### Numerical experiment: density and volume per atom of crystals that contain molybdenum

The following table gives the density and volume per atom of 9 crystals that contain molybdenum. The values are results of r2SCAN+rVV10 calculations carried out in VASP 6.6.1. The column of mean atomic mass derives from the formula alone, not from the calculations.

```
crystal,mean atomic mass (u),density (g/cm³),volume per atom (Å³)
MoBr6 (Im-3m),82.2,3.373,40.46
HfMoS4 (P-6m2),67.1,5.582,19.96
ReMo2S6 (Cm),63.4,5.855,17.98
Mo4Te5Se3 (Cm),104.9,7.295,23.88
ReMo3Te4Se4 (Pm),108.4,7.812,23.03
WMoSe4 (Pmma),99.3,7.947,20.75
TaMoTe4 (P2/m),131.2,8.121,26.83
TaMoTe4 (P-6m2),131.2,8.168,26.67
WMoTe3Se (P3m1),123.6,8.395,24.45
```

On the whole, the density is higher where the mean atomic mass is higher. MoBr6 and ReMo2S6 do not fit the pattern. With 82.2 u, MoBr6 has a higher mean atomic mass than ReMo2S6 with 63.4 u, yet the density of MoBr6 (3.373 g/cm³) is lower than that of ReMo2S6 (5.855 g/cm³). Density is mean atomic mass over volume per atom, so the larger volume per atom of MoBr6 (40.46 Å³ against 17.98 Å³ for ReMo2S6) accounts for its lower density, even though its atoms are heavier. A mean density of 7.958 g/cm³ is found for the 5 crystals that contain tellurium, and of 5.689 g/cm³ for the rest. The highest density belongs to WMoTe3Se (8.395 g/cm³) and the lowest to MoBr6 (3.373 g/cm³).